The 7 films with (11-20) faces in the following table are characterised by their electron affinity and band gap, each value being the result of a calculation with revPBE+D3(BJ) in GPAW. It should be said that the structures were not relaxed in these calculations but had been relaxed beforehand with PBE.

```
crystal         crystal structure    film  electron affinity (eV)  band gap (eV)
Ca3Se2S(11-20)              P-6m2  10.2 Å                     2.3            2.2
Ga3AlN4(11-20)               P3m1   8.0 Å                     3.7            1.9
GaAlP2(11-20)                P3m1   7.8 Å                     3.8            1.9
GaInAsP(11-20)                R3m   4.1 Å                     3.5            1.8
GaCuPCl(11-20)                R3m   5.8 Å                     4.0            1.2
Ga2AsN(11-20)                 R3m   7.3 Å                     4.3            0.5
Sb(11-20)                    R-3m   6.6 Å                     4.1            0.4
```

Among these crystals the electron affinity is largest for Ga2AsN(11-20), at 4.3 eV, and smallest for Ca3Se2S(11-20), at 2.3 eV. Comparing the electron affinity with the band gap, one finds that a larger electron affinity goes with a smaller band gap in most of the table. Compare GaAlP2(11-20) and GaInAsP(11-20). Although the electron affinity of GaAlP2(11-20) is larger (3.8 eV against 3.5 eV), its band gap (1.9 eV) is larger than the 1.8 eV of GaInAsP(11-20).